Listed below are the electron affinity, minimum direct gap and surface energy relative to the bulk and H2 of 11 films that contain tin. None of the values is taken from experiment: each was calculated with PBEsol, with the unnamed code used for the runs.

```json
[
  {"crystal": "Ge2Sn(11-20)", "crystal structure": "P3m1", "film": "4.2 Å, H-capped", "electron affinity (eV)": 3.33, "minimum direct gap (eV)": 1.9, "surface energy against bulk and H2 (J/m²)": 0.3},
  {"crystal": "SiGeSn(11-20)", "crystal structure": "P3m1", "film": "8.3 Å, H-capped", "electron affinity (eV)": 3.55, "minimum direct gap (eV)": 1.1, "surface energy against bulk and H2 (J/m²)": 0.3},
  {"crystal": "SiGeSn2(11-20)", "crystal structure": "R3m", "film": "8.5 Å, H-capped", "electron affinity (eV)": 3.83, "minimum direct gap (eV)": 0.9, "surface energy against bulk and H2 (J/m²)": 0.1},
  {"crystal": "Si2Sn(101)", "crystal structure": "I4_1/amd", "film": "4.0 Å, H-capped", "electron affinity (eV)": 3.55, "minimum direct gap (eV)": 1.3, "surface energy against bulk and H2 (J/m²)": 0.2},
  {"crystal": "SiGe3Sn2(11-20)", "crystal structure": "P3m1", "film": "4.2 Å, H-capped", "electron affinity (eV)": 3.23, "minimum direct gap (eV)": 1.9, "surface energy against bulk and H2 (J/m²)": 0.3},
  {"crystal": "Ge2SnC3(010)", "crystal structure": "Imm2", "film": "5.0 Å, H-capped", "electron affinity (eV)": 1.92, "minimum direct gap (eV)": 2.5, "surface energy against bulk and H2 (J/m²)": -0.3},
  {"crystal": "Si2GeSn(11-20)", "crystal structure": "P3m1", "film": "4.1 Å, H-capped", "electron affinity (eV)": 2.73, "minimum direct gap (eV)": 3.0, "surface energy against bulk and H2 (J/m²)": 0.2},
  {"crystal": "SiSn(010)", "crystal structure": "Cm", "film": "8.4 Å, H-capped", "electron affinity (eV)": 3.63, "minimum direct gap (eV)": 0.9, "surface energy against bulk and H2 (J/m²)": 0.2},
  {"crystal": "Ge3Sn(110)", "crystal structure": "C2/m", "film": "8.0 Å, H-capped", "electron affinity (eV)": 3.64, "minimum direct gap (eV)": 1.1, "surface energy against bulk and H2 (J/m²)": 0.4},
  {"crystal": "SiGe2Sn(100)", "crystal structure": "Pmn2_1", "film": "4.1 Å, H-capped", "electron affinity (eV)": 3.09, "minimum direct gap (eV)": 1.9, "surface energy against bulk and H2 (J/m²)": 0.3},
  {"crystal": "GeSn(11-20)", "crystal structure": "P3m1", "film": "8.6 Å, H-capped", "electron affinity (eV)": 3.95, "minimum direct gap (eV)": 0.5, "surface energy against bulk and H2 (J/m²)": 0.3}
]
```

A tendency can be seen in the table: where the electron affinity is larger, the minimum direct gap is usually smaller. If Si2GeSn(11-20) is compared with Ge2SnC3(010), the tendency is seen to be reversed. The electron affinity of Si2GeSn(11-20) (2.73 eV) is larger than that of Ge2SnC3(010) (1.92 eV), whereas its minimum direct gap (3.0 eV) is larger than that of Ge2SnC3(010) (2.5 eV). At one end of the range lies GeSn(11-20), whose electron affinity of 3.95 eV is the largest in the table. At the other end lies Ge2SnC3(010), with 1.92 eV.